## Sommerfeld coefficient, quasiparticle mass enhancement and maximum lasting d-shell moment across crystals that contain copper

This table gives calculated Sommerfeld coefficient, quasiparticle mass enhancement and maximum lasting d-shell moment for 14 crystals that contain copper. The calculations used PBEsol+DMFT and were run in w2dynamics 1.1.5 on the bands of Quantum ESPRESSO 7.5. All structures had been relaxed with PBEsol before these calculations. DMFT describes the paramagnet at 600 K. No calculation was needed for the mean atomic mass. It is fixed by each formula.

\begin{tabular}{lrrrr}
\hline
crystal & Sommerfeld coefficient γ (mJ/(K²·mol of atoms)) & mass enhancement & max. lasting moment of a d shell (μB) & mean atomic mass (u) \\
\hline
Co3Ni2Cu3 (P2/m) & 18.394 & 3.1 & 1.23 & 60.6 \\
CoCu5 (C2/m) & 4.352 & 2.7 & 1.05 & 62.8 \\
Co5Cu3 (R-3m) & 21.726 & 2.6 & 1.04 & 60.7 \\
Co6CuPd (Pmm2) & 15.473 & 2.3 & 0.90 & 65.4 \\
VCuO2 (P6\_3/mmc) & 3.489 & 2.0 & 0.74 & 36.6 \\
HfTiCu3 (P4mm) & 1.834 & 1.2 & 0.35 & 83.4 \\
NiCu (P-6m2) & 10.068 & 2.2 & 0.33 & 61.1 \\
Ni5Cu3 (R-3m) & 7.735 & 2.1 & 0.32 & 60.5 \\
TiCu (Pmma) & 4.107 & 1.3 & 0.30 & 55.7 \\
NiCu (WC type) & 3.844 & 2.0 & 0.26 & 61.1 \\
SrCuO2 (P4/mmm) & 0.707 & 1.6 & 0.17 & 45.8 \\
La2CuO4 (I4/mmm) & 0.402 & 1.5 & 0.17 & 57.9 \\
NdCuO3 (cubic perovskite) & 0.641 & 1.3 & 0.10 & 51.2 \\
ZnCu3S4 (P-43m) & 1.839 & 1.0 & 0.04 & 48.0 \\
\hline
\end{tabular}

Co5Cu3 has the largest Sommerfeld coefficient in the table, at 21.726 mJ/(K²·mol of atoms). La2CuO4 has the smallest Sommerfeld coefficient, at 0.402 mJ/(K²·mol of atoms). As a rule, a larger Sommerfeld coefficient comes with a larger quasiparticle mass enhancement here, with some exceptions. The tendency does not hold for ZnCu3S4 and La2CuO4. With 1.839 mJ/(K²·mol of atoms), ZnCu3S4 has a larger Sommerfeld coefficient than La2CuO4 (0.402 mJ/(K²·mol of atoms)), while its quasiparticle mass enhancement, 1.0, is smaller than that of La2CuO4 (1.5). Another exception is TiCu compared with SrCuO2. Its Sommerfeld coefficient is larger, 4.107 mJ/(K²·mol of atoms) against 0.707 mJ/(K²·mol of atoms). Its quasiparticle mass enhancement, at 1.3, is nonetheless smaller than that of SrCuO2, at 1.6. Crystals that contain cobalt (4 of them) average 14.986 mJ/(K²·mol of atoms) in Sommerfeld coefficient, against 3.467 mJ/(K²·mol of atoms) for the remainder.